For 6 point defects in crystals that contain oxygen, maximum gap near the Fermi level and distance to the site's neighbours were calculated with RPBE, using SIESTA. The results are tabulated below.

| crystal | crystal structure | defect | max. gap near the Fermi level (eV) | mean distance to neighbours (Å) |
|---|---|---|---|---|
| SnO2 | P4_2/mnm | Bi-doped, cell of 24 atoms | 0.6 | 2.2490 |
| LiAuO | I4/mmm | 25% Pb | 0.8 | 2.5900 |
| Na6PbO5 | I4mm | 16.7% Cd | 1.1 | 2.2485 |
| Zr3HfO8 | Pmm2 | Bi-doped, cell of 24 atoms | 3.3 | 2.2755 |
| Ba2Zr7O16 | R-3 | Hf-doped, cell of 25 atoms | 3.9 | 2.1297 |
| Cu2S3O12 | R-3 | Zn-doped, cell of 34 atoms | 4.8 | 2.1439 |

As a rule, the maximum gap near the Fermi level is smaller in crystals whose distance to the site's neighbours is larger. The tendency does not hold for LiAuO with 25% Pb and Bi-doped SnO2. Despite a larger distance to the site's neighbours (2.5900 Å against 2.2490 Å), LiAuO with 25% Pb has a larger maximum gap near the Fermi level, 0.8 eV against 0.6 eV. The largest maximum gap near the Fermi level in the table belongs to Zn-doped Cu2S3O12 (4.8 eV), the smallest to Bi-doped SnO2 (0.6 eV).